### Calculated electron affinity, band gap and surface energy for films with (11-20) faces that contain selenium

Below are the electron affinity, band gap and surface energy of 13 films with (11-20) faces that contain selenium, all computed with r2SCAN using the unnamed code.

| crystal | crystal structure | film | electron affinity (eV) | band gap (eV) | surface energy (J/m²) |
|---|---|---|---|---|---|
| Hg2SeS(11-20) | P3m1 | 8.5 Å | 4.62 | 1.067 | 0.157 |
| ScInSe2(11-20) | R3m | 5.7 Å | 3.77 | 1.182 | 0.553 |
| BeCdHgSe3(11-20) | P3m1 | 8.1 Å | 4.24 | 1.691 | 0.156 |
| Cd2TeSe(11-20) | P3m1 | 9.1 Å | 3.92 | 1.927 | 0.240 |
| Zn5Te4Se(11-20) | R3m | 8.5 Å | 3.31 | 2.235 | 0.299 |
| ZnSe(11-20) | R3m | 10.0 Å | 3.57 | 2.438 | 0.401 |
| Zn2BeSe2S(11-20) | P3m1 | 5.7 Å | 3.62 | 2.556 | 0.386 |
| Zn2Cd3Se2S3(11-20) | R3m | 4.0 Å | 3.56 | 2.617 | 0.332 |
| Zn2SeS(11-20) | P3m1 | 9.9 Å | 3.45 | 2.710 | 0.429 |
| MgCdSeS(11-20) | P3m1 | 8.3 Å | 3.71 | 2.817 | 0.458 |
| MgCdSe2(11-20) | R3m | 4.3 Å | 3.44 | 2.934 | 0.385 |
| Be4CdSe2S3(11-20) | R3m | 7.2 Å | 3.12 | 3.154 | 0.359 |
| MgZnSe2(11-20) | R3m | 4.1 Å | 3.09 | 3.301 | 0.392 |

A larger band gap tends to go with a smaller electron affinity. Not all crystals follow this. MgCdSeS(11-20) has a larger band gap than Zn5Te4Se(11-20) (2.817 eV against 2.235 eV) but a larger electron affinity (3.71 eV against 3.31 eV).

The electron affinity ranges from 3.09 eV for MgZnSe2(11-20) to 4.62 eV for Hg2SeS(11-20). The 6 crystals that contain zinc have a mean electron affinity of 3.43 eV, the others one of 3.83 eV.